### Table of density of states near the Fermi level and mean nearest-neighbour distance for crystals that contain tantalum

We computed the density of states near the Fermi level and mean nearest-neighbour distance of 11 crystals that contain tantalum at the r2SCAN+SOC level in the unnamed code, and the table gathers the values.

| crystal | structure | DOS within 0.2 eV of the Fermi level (states/eV per atom) | mean nearest-neighbour distance (Å) |
|---|---|---|---|
| Ta5Mo3 | P4/mmm | 0.88 | 2.7661 |
| TiTa2Ru3 | P4/mmm | 0.86 | 2.6945 |
| Ta2Al3Co | R-3m | 0.75 | 2.5916 |
| ZrTaCo4Si4 | Cmmm | 0.41 | 2.3328 |
| TaWMo2N2 | P4mm | 0.36 | 2.1668 |
| Ta6CN2 | P-31m | 0.31 | 2.1585 |
| TaC | rock salt | 0.30 | 2.2302 |
| TaAl2W5 | P-4m2 | 0.30 | 2.5724 |
| TaMoN2 | P6_3/mmc | 0.25 | 2.1925 |
| TaN | wurtzite | 0.18 | 1.9626 |
| TaN | WC type | 0.02 | 2.2248 |

Broadly, where the density of states near the Fermi level is higher, the mean nearest-neighbour distance is larger too. The trend does not hold for Ta6CN2 and TaN (WC type). Although the density of states near the Fermi level of Ta6CN2 is higher (0.31 states/eV per atom versus 0.02 states/eV per atom), its mean nearest-neighbour distance (2.1585 Å) is smaller than that of TaN (WC type) (2.2248 Å).